What follows is a table of shear modulus, volume per atom, bulk modulus and Poisson's ratio for 15 crystals that contain caesium, computed with MACE at the MACE-MPA-0 level.

| crystal | shear modulus (GPa) | volume per atom (Å³) | bulk modulus (GPa) | Poisson's ratio |
|---|---|---|---|---|
| Cs4TeS (R-3m) | 5.8 | 52.376 | 14.96 | 0.3275 |
| CsTlI2Br (P4/mmm) | 4.6 | 47.301 | 15.91 | 0.3671 |
| CsPbBr2Cl (P4/mmm) | 8.5 | 41.638 | 20.81 | 0.3205 |
| CsGeI2Br (P4/mmm) | 11.5 | 41.215 | 20.17 | 0.2607 |
| Cs6CuAgO2 (P-6m2) | 2.8 | 40.266 | 7.21 | 0.3309 |
| CsRbPb2Br6 (Pmn2_1) | 5.2 | 39.615 | 11.53 | 0.3033 |
| Cs2HfCl6 (Fm-3m) | 3.7 | 34.882 | 6.39 | 0.2562 |
| CsRb5Au2Ge8 (Pmm2) | 8.8 | 34.566 | 17.71 | 0.2858 |
| CsRbPtCl6 (F-43m) | 5.9 | 32.571 | 9.33 | 0.2377 |
| CsScPBr (R3m) | 15.3 | 30.865 | 31.76 | 0.2929 |
| Cs2Pd2PtSe4 (Fmmm) | 7.2 | 30.558 | 19.03 | 0.3318 |
| CsYHgS3 (Cmcm) | 16.1 | 30.071 | 26.88 | 0.2500 |
| CsKFe4As4 (Cmmm) | 27.4 | 21.005 | 58.05 | 0.2961 |
| CsSbO3 (cubic perovskite) | 71.5 | 14.701 | 93.36 | 0.1951 |
| Cs2NbSbO6 (P4/mmm) | 89.9 | 14.619 | 126.45 | 0.2125 |

The bulk moduli and shear moduli in the table broadly rise together, so that a crystal with a higher bulk modulus usually also has a higher shear modulus. An example that runs the other way is CsTlI2Br, whose bulk modulus of 15.91 GPa is higher than the 9.33 GPa of CsRbPtCl6, while its shear modulus, 4.6 GPa, is lower than the 5.9 GPa found for CsRbPtCl6.